Computed minimum direct gap and density for crystals of two elements

Listed below are the minimum direct gap and density of 8 crystals of two elements. All values are calculated, with AM05 as the method and VASP 6.6.1 as the program.

\begin{tabular}{lrrr}
\hline
crystal & structure & minimum direct gap (eV) & density (g/cm³) \\
\hline
Al4C3 & R-3m & 1.898 & 2.98 \\
SiGe3 & P-6m2 & 0.262 & 4.58 \\
CdP2 & Pna2\_1 & 1.725 & 4.19 \\
GeC & P3m1 & 3.047 & 5.81 \\
Ga2O3 & R-3 & 2.979 & 6.10 \\
TlBr & rock salt & 2.168 & 6.38 \\
GaN & P6\_3/mmc & 1.521 & 6.21 \\
BN & wurtzite & 8.215 & 3.51 \\
\hline
\end{tabular}

At the upper end of the range, TlBr reaches a density of 6.38 g/cm³. At the lower end stands Al4C3, with 2.98 g/cm³. No clear relation between minimum direct gap and density is apparent in this table.